# Computed volume per atom, effective hole mass, effective electron mass and density for a set of crystals of three elements

Here we compare 7 crystals of three elements in terms of their volume per atom, effective hole mass, effective electron mass and density. The values were computed with r2SCAN, using VASP.

| crystal | structure | volume per atom (Å³) | hole mass (mₑ) | electron mass (mₑ) | density (g/cm³) |
|---|---|---|---|---|---|
| Mg3ZnS4 | P3m1 | 21.8 | 0.65 | 0.26 | 2.535 |
| Ca2ZnO3 | P-6m2 | 14.9 | 1.93 | 0.36 | 3.597 |
| ScAl3N4 | Pm-3m | 9.2 | 0.43 | 0.40 | 4.107 |
| Ca3Mn2O7 | Cmc2_1 | 11.1 | 2.75 | 0.64 | 4.253 |
| Ba2AuP | Heusler | 30.5 | 0.27 | 0.17 | 6.832 |
| TlCuO | P4_322 | 20.6 | 1.82 | 0.40 | 7.623 |
| TaTlO3 | Fd-3m | 15.2 | 0.77 | 0.32 | 9.464 |

The effective electron mass is largest for Ca3Mn2O7 (0.64 mₑ) and smallest for Ba2AuP (0.17 mₑ). There is a general tendency for the effective electron mass to be smaller where the volume per atom is larger. A counterexample is provided by TlCuO and Ca2ZnO3. With a volume per atom of 20.6 Å³, TlCuO lies above Ca2ZnO3 at 14.9 Å³, but its effective electron mass, at 0.40 mₑ, is larger than the 0.36 mₑ found for Ca2ZnO3.